### Lattice parameter c and volume per atom calculated for crystals of space group I4/mmm that contain oxygen

The table below lists the lattice parameter c and volume per atom of 9 crystals of space group I4/mmm that contain oxygen, all calculated with PBEsol in the unnamed plane-wave code.

| crystal | c (Å) | volume per atom (Å³) |
|---|---|---|
| La2CuO4 | 12.513 | 14.0 |
| Nd2MnO4 | 12.260 | 13.0 |
| Bi2SeO2 | 12.147 | 18.2 |
| Gd2CuO4 | 11.786 | 12.5 |
| Ce2CuO4 | 11.765 | 12.9 |
| Nd2CuO4 | 11.747 | 12.7 |
| Y2CuO4 | 11.564 | 12.1 |
| Lu2CuO4 | 11.324 | 11.6 |
| Sc2CuO4 | 10.774 | 10.4 |

The smallest lattice parameter c is found for Sc2CuO4 (10.774 Å), the largest lattice parameter c for La2CuO4 (12.513 Å). In most cases, a larger lattice parameter c goes together with a larger volume per atom. Compared with Bi2SeO2, La2CuO4 has a larger lattice parameter c (12.513 Å vs. 12.147 Å) and still a smaller volume per atom (14.0 Å³ vs. 18.2 Å³), contrary to the trend. In Sc2CuO4 10.774 Å, Y2CuO4 11.564 Å, La2CuO4 12.513 Å, only one element changes, moving down its group, and the lattice parameter c goes up with each step.